**Data for point defects in crystals that contain aluminium: calculated outward shift of the neighbours and maximum shift of a host atom**

The following data cover 12 point defects in crystals that contain aluminium. For each, the table gives the outward shift of the neighbours and maximum shift of a host atom, calculated with PET-OMAD-S in UPET 0.3.1.

```
crystal      crystal structure                                                                             defect  mean outward shift of neighbours (Å)  max. shift of a host atom (Å)
Ga3AlAs4                 P-4m2  Ga vacancy (site 1 of 2), +1% biaxial strain in the (001) plane, cell of 31 atoms                                  -0.2                          0.251
Al6GaAs6P                 Imm2                                         Al vacancy (site 3 of 6), cell of 27 atoms                                  -0.2                          0.224
Al2Ga2AsP3                  Pm                                        As vacancy (next to 4 Ga), cell of 31 atoms                                  -0.2                          0.428
AlInSbP                    R3m                                                Al-on-In antisite, cell of 28 atoms                                  -0.1                          0.137
Al3In3Sb5As                 Pm                                  As-on-Sb antisite (site 4 of 5), cell of 24 atoms                                  -0.1                          0.149
Al2InSb3                    Cm                                  Al-on-In antisite (site 2 of 2), cell of 24 atoms                                  -0.1                          0.118
Al2AsP                   P-4m2                                                 P-on-As antisite, cell of 32 atoms                                  -0.1                          0.063
Ti2NbAl9                  C2/m                                         Al vacancy (site 4 of 4), cell of 23 atoms                                   0.0                          0.033
Ti4Nb3Al9               P4/mmm                                  Ti-on-Nb antisite (site 1 of 2), cell of 32 atoms                                   0.0                          0.004
AlCu2Sn                  P-6m2                                                Cu-on-Al antisite, cell of 32 atoms                                   0.0                          0.026
AlGaAsN                   P3m1                                  Ga-on-Al antisite (next to 4 N), cell of 32 atoms                                   0.1                          0.077
AlGa2As3                  Imm2                                                As-on-Ga antisite, cell of 30 atoms                                   0.1                          0.111
```

The largest maximum shift of a host atom in the table belongs to the As vacancy in Al2Ga2AsP3 (0.428 Å). The smallest maximum shift of a host atom belongs to the Ti-on-Nb antisite in Ti4Nb3Al9 (0.004 Å). Broadly, the maximum shift of a host atom moves against the outward shift of the neighbours: a larger outward shift of the neighbours mostly goes with a smaller maximum shift of a host atom. The Ga-on-Al antisite in AlGaAsN and the Ti-on-Nb antisite in Ti4Nb3Al9 show an exception. The outward shift of the neighbours is larger for the Ga-on-Al antisite in AlGaAsN (0.1 Å, against 0.0 Å for the Ti-on-Nb antisite in Ti4Nb3Al9), yet the maximum shift of a host atom of the Ga-on-Al antisite in AlGaAsN is larger: 0.077 Å against 0.004 Å. A mean maximum shift of a host atom of 0.218 Å is found for the 5 crystals that contain gallium, against 0.076 Å for all other crystals in the table.